Calculated values of mean nearest-neighbour distance and formation energy for crystals that contain nickel

The table lists the mean nearest-neighbour distance and formation energy of 17 crystals that contain nickel, calculated with PBE in VASP.

<table>
<tr><th>crystal</th><th>structure</th><th>mean nearest-neighbour distance (Å)</th><th>formation energy (eV/atom)</th></tr>
<tr><td>Sc5NiN6</td><td>P-3m1</td><td>2.208</td><td>-1.4603</td></tr>
<tr><td>Rb3KNi2O4</td><td>Amm2</td><td>2.167</td><td>-1.1497</td></tr>
<tr><td>Mn2Co4NiPdO8</td><td>C2/m</td><td>1.902</td><td>-0.9433</td></tr>
<tr><td>Ti3Ni3SiGe2</td><td>P-62m</td><td>2.459</td><td>-0.7079</td></tr>
<tr><td>Al2CoNi</td><td>Imm2</td><td>2.477</td><td>-0.6177</td></tr>
<tr><td>Al3Ni3CuPt</td><td>P4mm</td><td>2.506</td><td>-0.5829</td></tr>
<tr><td>Ni4Pt4Si7Ge</td><td>Pm</td><td>2.353</td><td>-0.5673</td></tr>
<tr><td>Ni3PtSi4</td><td>R3</td><td>2.385</td><td>-0.3663</td></tr>
<tr><td>CoNiSi2P2</td><td>R3m</td><td>2.324</td><td>-0.2601</td></tr>
<tr><td>Ni5S8</td><td>C2/m</td><td>2.266</td><td>-0.2587</td></tr>
<tr><td>MnFe2CoNi2Pt2</td><td>C2/m</td><td>2.614</td><td>-0.1229</td></tr>
<tr><td>Ni3Au2Sn2</td><td>Cm</td><td>2.553</td><td>-0.0972</td></tr>
<tr><td>MnInNi2</td><td>P4_2/mmc</td><td>2.579</td><td>-0.0558</td></tr>
<tr><td>BaZrNi10</td><td>P6/mmm</td><td>2.492</td><td>-0.0492</td></tr>
<tr><td>CoNiMo2</td><td>Pmmm</td><td>2.622</td><td>0.0078</td></tr>
<tr><td>NiCu3</td><td>Pmmm</td><td>2.527</td><td>0.0122</td></tr>
<tr><td>Ni2Pd</td><td>P-3m1</td><td>2.513</td><td>0.0667</td></tr>
</table>

Among these crystals, the mean nearest-neighbour distance reached its maximum of 2.622 Å for CoNiMo2 and its minimum of 1.902 Å for Mn2Co4NiPdO8. On the whole, the formation energy and the mean nearest-neighbour distance rose together: crystals whose formation energy was higher mostly also had a larger mean nearest-neighbour distance. For Ni5S8 and Al2CoNi, the relation was reversed: Ni5S8 had the higher formation energy (-0.2587 eV/atom, compared with -0.6177 eV/atom), yet its mean nearest-neighbour distance (2.266 Å) was smaller than that of Al2CoNi (2.477 Å). Ni2Pd and MnFe2CoNi2Pt2 were also an exception: Ni2Pd had the higher formation energy (0.0667 eV/atom against -0.1229 eV/atom), yet its mean nearest-neighbour distance was smaller than that of MnFe2CoNi2Pt2 (2.513 Å against 2.614 Å).